### Basal-plane phonon-limited resistivity at 300 K and electron–phonon coupling constant of crystals that contain tungsten: calculated values

This table holds calculated basal-plane phonon-limited resistivity at 300 K and electron–phonon coupling constant for 7 crystals that contain tungsten. The calculations used r2SCAN and were run in the unnamed code. The mean atomic mass column is derived from the formulas, not from the calculations.

| crystal | structure | basal-plane phonon-limited resistivity at 300 K (μΩ cm) | electron–phonon coupling λ | mean atomic mass (u) |
|---|---|---|---|---|
| ZrHf2WN4 | P3m1 | 61 | 0.39 | 86.01 |
| Ti2InW | P4/mmm | 32 | 0.45 | 98.60 |
| VWC2 | P-3m1 | 32 | 0.73 | 64.70 |
| TaWMoAs3 | R3 | 30 | 0.35 | 114.25 |
| WMoC2 | P-3m1 | 30 | 0.51 | 75.95 |
| NbAl2W5 | P-4m2 | 26 | 0.28 | 133.26 |
| TiW3 | P4/mmm | 7 | 0.32 | 149.85 |

Where the electron–phonon coupling constant is larger, the mean atomic mass is mostly lower. Ti2InW does not follow this: its electron–phonon coupling constant is larger than that of ZrHf2WN4 (0.45 against 0.39), yet its mean atomic mass is higher (98.60 u against 86.01 u).